We computed maximum atomic spin moment and change in volume per atom with PBEsol in VASP for 11 point defects in crystals that contain selenium, and the table gives the results.

```
crystal    crystal structure                                             defect  max. spin moment of an atom (μB)  change in volume (%)
Rh3Pb2Se2               R-3m                         Mn-doped, cell of 28 atoms                             4.298                 −1.44
MnSe               rock salt                         Ga-doped, cell of 28 atoms                             4.081                  0.35
MgCr5Se8               F-43m                         Cl-doped, cell of 28 atoms                             3.697                  0.25
Cr2CdSe4              spinel                          P-doped, cell of 28 atoms                             2.927                 −1.17
MnSe2O6               P2_1/c                                           12.5% Sb                             2.668                 −0.19
SnSe2O6               P2_1/c                                            4.17% N                             0.561                  0.09
Al2Se3                    Cc                         As-doped, cell of 30 atoms                             0.323                 −0.20
Mg4TeSe3                  Cm  8.33% Sb, −1.5% biaxial strain in the (001) plane                             0.251                  0.33
K2CdSe2O6               R-3m                         Bi-doped, cell of 44 atoms                             0.198                  2.40
Zn3SeS2                   Cm                                           8.33% Sb                             0.194                  2.23
PbPSe3                P2_1/c                          I-doped, cell of 40 atoms                             0.190                  1.59
```

There is a clear tendency in the table for a larger change in volume per atom to come with a smaller maximum atomic spin moment. The tendency does not hold for Ga-doped MnSe compared with As-doped Al2Se3. Although the change in volume per atom of Ga-doped MnSe is larger, at 0.35 % against −0.20 %, its maximum atomic spin moment of 4.081 μB is larger than the 0.323 μB of As-doped Al2Se3. Of all entries, Mn-doped Rh3Pb2Se2 has the largest maximum atomic spin moment, at 4.298 μB, and I-doped PbPSe3 the smallest, at 0.190 μB.